### Change in volume per atom and substitution energy across nitrogen-doped crystals

Table of change in volume per atom and substitution energy for 8 nitrogen-doped crystals. The calculations were done in VASP with PBEsol.

\begin{tabular}{lrrrr}
\hline
crystal & crystal structure & defect & change in volume (\%) & substitution energy (eV) \\
\hline
Si7Ge & R-3m & N-doped, +0.8\% biaxial strain in the (0001) plane, cell of 32 atoms & -2.82 & 1.42 \\
Li2MgSi & P-43m & N-doped, cell of 32 atoms & -2.00 & 0.85 \\
Si4GeC3 & P-4m2 & N-doped, cell of 32 atoms & -0.60 & -0.35 \\
Ta2NbC3 & P-3m1 & N-doped, cell of 24 atoms & -0.29 & -1.16 \\
GaAgO2 & R-3m & N-doped, cell of 28 atoms & -0.03 & 4.12 \\
ReO3 & ReO3 type & N-doped, cell of 32 atoms & 0.13 & 2.83 \\
Mg4ZnO5 & R-3m & N-doped, cell of 40 atoms & 0.33 & 5.03 \\
TiH2 & fluorite & N-doped, cell of 24 atoms & 3.71 & -0.97 \\
\hline
\end{tabular}

Of all crystals in the table, N-doped Mg4ZnO5 has the highest substitution energy (5.03 eV) and N-doped Ta2NbC3 the lowest substitution energy (-1.16 eV). Substitution energy and change in volume per atom look unrelated in this set, at least as far as we can tell from the table. If we group the 3 crystals that contain oxygen on their own, their substitution energy averages 3.99 eV. The others average -0.04 eV. The defect energies listed are for neutral defects, with the pure elements as the source and sink of atoms.